# Table of maximum zone-centre phonon frequency without LO shift, minimum optical phonon frequency, formation energy and volume per atom for crystals of space group Fmmm

Using MACE with MACE-MPA-0, we computed the maximum zone-centre phonon frequency without LO shift, minimum optical phonon frequency, formation energy and volume per atom of 10 crystals of space group Fmmm. The results are listed in the table.

```json
[
  {"crystal": "BaCo2CN", "max. phonon at Γ, no LO shift (cm⁻¹)": 682.61, "min. optical phonon at Γ (cm⁻¹)": -27.2, "formation energy (eV/atom)": -0.102, "volume per atom (Å³)": 17.121},
  {"crystal": "AlCuIr", "max. phonon at Γ, no LO shift (cm⁻¹)": 365.76, "min. optical phonon at Γ (cm⁻¹)": -140.1, "formation energy (eV/atom)": -0.107, "volume per atom (Å³)": 14.027},
  {"crystal": "HfCoW", "max. phonon at Γ, no LO shift (cm⁻¹)": 207.43, "min. optical phonon at Γ (cm⁻¹)": 43.7, "formation energy (eV/atom)": -0.129, "volume per atom (Å³)": 15.742},
  {"crystal": "Al2TeSe", "max. phonon at Γ, no LO shift (cm⁻¹)": 365.55, "min. optical phonon at Γ (cm⁻¹)": -119.1, "formation energy (eV/atom)": -0.293, "volume per atom (Å³)": 26.548},
  {"crystal": "In2TeS", "max. phonon at Γ, no LO shift (cm⁻¹)": 305.04, "min. optical phonon at Γ (cm⁻¹)": -28.9, "formation energy (eV/atom)": -0.360, "volume per atom (Å³)": 31.176},
  {"crystal": "GaTlTeSe", "max. phonon at Γ, no LO shift (cm⁻¹)": 233.42, "min. optical phonon at Γ (cm⁻¹)": -27.2, "formation energy (eV/atom)": -0.481, "volume per atom (Å³)": 30.701},
  {"crystal": "TaSbN2O", "max. phonon at Γ, no LO shift (cm⁻¹)": 857.53, "min. optical phonon at Γ (cm⁻¹)": -196.8, "formation energy (eV/atom)": -0.806, "volume per atom (Å³)": 13.239},
  {"crystal": "TaAlN2O", "max. phonon at Γ, no LO shift (cm⁻¹)": 944.61, "min. optical phonon at Γ (cm⁻¹)": -353.8, "formation energy (eV/atom)": -1.044, "volume per atom (Å³)": 11.796},
  {"crystal": "TiTaN2O", "max. phonon at Γ, no LO shift (cm⁻¹)": 978.73, "min. optical phonon at Γ (cm⁻¹)": -319.5, "formation energy (eV/atom)": -1.361, "volume per atom (Å³)": 11.625},
  {"crystal": "SnSiO4", "max. phonon at Γ, no LO shift (cm⁻¹)": 1068.54, "min. optical phonon at Γ (cm⁻¹)": -171.9, "formation energy (eV/atom)": -2.125, "volume per atom (Å³)": 23.300}
]
```

Crystals with a larger volume per atom tended to have a higher minimum optical phonon frequency as well. This did not hold for Al2TeSe and HfCoW. The volume per atom of Al2TeSe was larger, 26.548 Å³ against 15.742 Å³, yet its minimum optical phonon frequency was lower, -119.1 cm⁻¹ against 43.7 cm⁻¹.

The volume per atom ranged from 11.625 Å³ for TiTaN2O to 31.176 Å³ for In2TeS. The mean volume per atom was 29.475 Å³ for the 3 crystals that contain tellurium and 15.264 Å³ for the remaining ones. Some frequencies in the phonon table were listed as negative. These were imaginary frequencies, and they showed that the structure was not stable in the form we calculated.